**Point defects in crystals that contain calcium and their maximum atomic spin moment and gap between filled and empty levels**

The table we put together listed the maximum atomic spin moment and gap between filled and empty levels of 17 point defects in crystals that contain calcium, all calculated with r2SCAN in VASP. We did not relax the structures in these runs. That had been done beforehand with PBE.

| crystal | crystal structure | defect | max. spin moment of an atom (μB) | gap between filled and empty levels (eV) |
|---|---|---|---|---|
| CaPdBr6 | R-3 | Ir-doped, cell of 32 atoms | 0.53 | 0.17 |
| Ca3PI3 | Pm-3m | I vacancy, cell of 27 atoms | 0.03 | 0.83 |
| Ca3BN3 | P4/mmm | N vacancy (5-fold site), cell of 27 atoms | 0.09 | 0.00 |
| CaMgH4 | P2_1/m | H vacancy (site 3 of 4), cell of 23 atoms | 0.06 | 0.85 |
| CaV2O6 | C2/m | 16.7% Mo | 0.44 | 0.04 |
| CaH2O2 | – | Ca vacancy, sheet, cell of 34 atoms | 0.26 | 0.00 |
| CaLi3MnN3 | R-3 | Sb-doped, cell of 32 atoms | 2.88 | 0.00 |
| Ca2WMoO8 | I-4 | Y-doped, cell of 24 atoms | 0.37 | 0.00 |
| CaMgC4 | Cm | C vacancy (site 4 of 4), cell of 23 atoms | 0.76 | 0.93 |
| CaPtB2O6 | R-3 | Sb-doped, cell of 40 atoms | 0.20 | 0.00 |
| CaPtO3 | Cmcm | Ca-on-Pt antisite, cell of 30 atoms | 0.29 | 0.00 |
| Ba2CaMoO6 | I4/m | Mo vacancy, cell of 39 atoms | 0.83 | 0.11 |
| Sr2CaO3 | P-3m1 | N-doped, −2.4% biaxial strain in the (0001) plane, cell of 24 atoms | 0.57 | 0.00 |
| CaCu2O2 | I4_1/amd | 12.5% N | 0.18 | 0.02 |
| CaCuF4 | I4/mcm | Ca-on-Cu antisite, cell of 24 atoms | 0.76 | 1.60 |
| Ca3PbF8 | Pm-3m | F vacancy, cell of 23 atoms | 0.41 | 1.09 |
| Rb2CaSnCl6 | R3 | Rb vacancy (site 1 of 2), cell of 29 atoms | 0.32 | 0.45 |

Knowing the gap between filled and empty levels of a crystal in this set told us little about its maximum atomic spin moment.